**Band gaps for a set of crystals of three elements: calculated values**

The table below lists the band gaps of 10 crystals of three elements, calculated with HSE06@PBE in GPAW 26.7.0. Prior to these calculations, all structures were relaxed with r2SCAN. The mean atomic mass requires no calculation of the crystal, as it is fixed by the chemical formula.

| crystal | structure | mean atomic mass (u) | band gap (eV) |
|---|---|---|---|
| LuYO3 | P3m1 | 62.4 | 5.96 |
| AgNbO3 | cubic perovskite | 49.8 | 3.32 |
| In2CdS4 | I-4 | 67.2 | 2.45 |
| Ru2SiGe | P2_1 | 75.7 | 0.37 |
| SiSn3O8 | P2 | 42.7 | 3.58 |
| ZrSi7C8 | P3m1 | 24.0 | 1.41 |
| Zn6Te5S | P31m | 88.5 | 1.92 |
| SrHfO3 | Pnma | 62.8 | 6.01 |
| K5NaS3 | P-62m | 35.0 | 2.34 |
| Na2CO3 | P6_3/mmc | 17.7 | 5.18 |

At the two ends of the range in band gap are Ru2SiGe, with 0.37 eV, and SrHfO3, with 6.01 eV. In this table, the mean atomic mass shows no clear dependence on the band gap. Among the crystals in the table, 5 contain oxygen. Their mean band gap is 4.81 eV, while that of the rest is 1.70 eV.